This table collects net spin moment per atom, work function and mean nearest-neighbour distance for 11 films with (111) faces that contain iron, each calculated with PBE in VASP.

```
crystal         crystal structure                    film  net moment per atom (μB)  work function (eV)  mean nearest-neighbour distance (Å)
Fe2Au7(111)                     –  9 Å, Fe at the surface                     0.746               5.014                                 2.65
Mn3Fe3Pt2(111)                  –  9 Å, Mn at the surface                     2.520               4.577                                 2.63
Fe3Pt(111)                      –  9 Å, Fe at the surface                     2.202               4.814                                 2.61
Fe3Cu3Pt2(111)                  –  9 Å, Cu at the surface                     1.190               4.686                                 2.60
Fe3Pt2Os3(111)                  –  9 Å, Os at the surface                     0.930               5.455                                 2.57
Fe3Ni3Pt2(111)                  –  9 Å, Ni at the surface                     1.455               4.939                                 2.52
FeCu(111)                       –  8 Å, Fe at the surface                     1.296               5.125                                 2.52
FeNi6Pt(111)                    –  8 Å, Fe at the surface                     0.918               4.997                                 2.50
MnFe4(111)                      –  8 Å, Mn at the surface                     2.811               3.652                                 2.43
Fe(111)                       bcc                   6.5 Å                     2.573               3.947                                 2.39
Fe4Ni(111)                      –  8 Å, Ni at the surface                     2.239               4.410                                 2.39
```

At the top of the range in work function stands Fe3Pt2Os3(111) with 5.455 eV. At the bottom stands MnFe4(111) with 3.652 eV. On the whole, work function runs against net spin moment per atom: where the net spin moment per atom is larger, the work function tends to be smaller. Compare Fe3Pt2Os3(111) with Fe2Au7(111). Fe3Pt2Os3(111) has the larger net spin moment per atom, 0.930 μB against 0.746 μB, and still its work function of 5.455 eV is larger than the 5.014 eV of Fe2Au7(111). The tendency also fails for Fe3Ni3Pt2(111) and Fe3Cu3Pt2(111). Although Fe3Ni3Pt2(111) has the larger net spin moment per atom of the two (1.455 μB versus 1.190 μB), its work function is larger: 4.939 eV against 4.686 eV. The 6 crystals that contain platinum have a mean work function of 4.911 eV, the others one of 4.430 eV.